In this section we turn to 10 crystals of four elements, whose elastic constant C12 and elastic constant C44 were calculated with PET-OMat-S using UPET and are set out in the table below.

```
crystal,C12 (GPa),C44 (GPa)
Hf2NbCN2 (P3m1),146,173.60
Ti6CrAlC4 (P-6m2),107,90.00
MgCo6Si3Ge3 (P-6m2),97,74.45
LaCoAgSi2 (I-4m2),65,72.37
K3Bi2SbO9 (P4/mmm),20,54.64
InAgAuPd (P3m1),73,37.71
TaAl5Si2C4 (P-3m1),83,24.51
GaIn7Sb7As (R3m),29,14.70
In8Ni2AgAu (P422),52,6.84
K4BeAsP (R3m),10,4.67
```

The elastic constant C44 and the elastic constant C12 tend to go together: where the elastic constant C44 is higher, the elastic constant C12 is mostly higher as well. A departure from this tendency is seen for LaCoAgSi2 and TaAl5Si2C4. Of the two, LaCoAgSi2 has the higher elastic constant C44, 72.37 GPa compared with 24.51 GPa, whereas its elastic constant C12, 65 GPa, is lower than the 83 GPa of TaAl5Si2C4. The elastic constants C12 range from 10 GPa for K4BeAsP up to 146 GPa for Hf2NbCN2. The 3 crystals that contain carbon have a mean elastic constant C12 of 112 GPa, whereas the others average 49 GPa.